This page gathers minimum direct gap and volume per atom for 8 crystals that contain tin. None of these numbers are measured. They come from WC calculations run in SIESTA. The mean atomic mass does not come out of the calculations but follows from the chemical formula.

```
crystal           structure  minimum direct gap (eV)  mean atomic mass (u)  volume per atom (Å³)
KSnI3      cubic perovskite                      0.2                 107.7                47.185
RbSnI3     cubic perovskite                      0.2                 117.0                47.397
CsSnI3     cubic perovskite                      0.2                 126.5                47.571
Ge4SnTe4S               R3m                      0.5                  95.2                26.615
BaCaSn2O6             Fm-3m                      0.7                  51.1                13.846
SnPbO3     cubic perovskite                      1.8                  74.8                13.829
Mg2SnO4              spinel                      1.8                  33.0                11.547
Hf2SiSnO8                Pm                      2.5                  52.6                11.259
```

Crystals that contain oxygen (4 of them) have a mean minimum direct gap of 1.7 eV, whereas the other crystals average 0.3 eV. If you compare pairs of crystals, the one with the larger minimum direct gap mostly has the smaller volume per atom.